The table lists Poisson's ratio, lattice thermal conductivity at 300 K and transverse speed of sound for 7 crystals that contain mercury, all calculated with PET-OMAD-S in UPET 0.3.1.

```
crystal     structure  Poisson's ratio  lattice thermal conductivity at 300 K (W/(m K))  transverse speed of sound (km/s)
Cd2HgSe3         P3m1             0.37                                              1.5                              1.48
Cd2HgTe3         P3m1             0.36                                              1.4                              1.36
ZnCdHgSe3        Imm2             0.35                                              1.3                              1.68
ZnHgSe2        Pmn2_1             0.34                                              1.2                              1.68
ZnCdHgTe3        Imm2             0.34                                              1.4                              1.54
Zn3HgSe2S2       P3m1             0.33                                              2.4                              2.06
Zn2HgTe2Se      I-4m2             0.32                                              1.4                              1.75
```

Looking at the Poisson's ratio alone, the range runs from 0.32 for Zn2HgTe2Se to 0.37 for Cd2HgSe3. The Poisson's ratio and the transverse speed of sound tend to move in opposite directions: a crystal whose Poisson's ratio is higher usually has a lower transverse speed of sound. Against the trend, the transverse speed of sound of ZnCdHgSe3 (1.68 km/s) is higher than that of ZnCdHgTe3 (1.54 km/s), even though the Poisson's ratio of ZnCdHgSe3 is higher, 0.35 against 0.34. The 4 crystals that contain cadmium have a mean Poisson's ratio of 0.35, the others one of 0.33.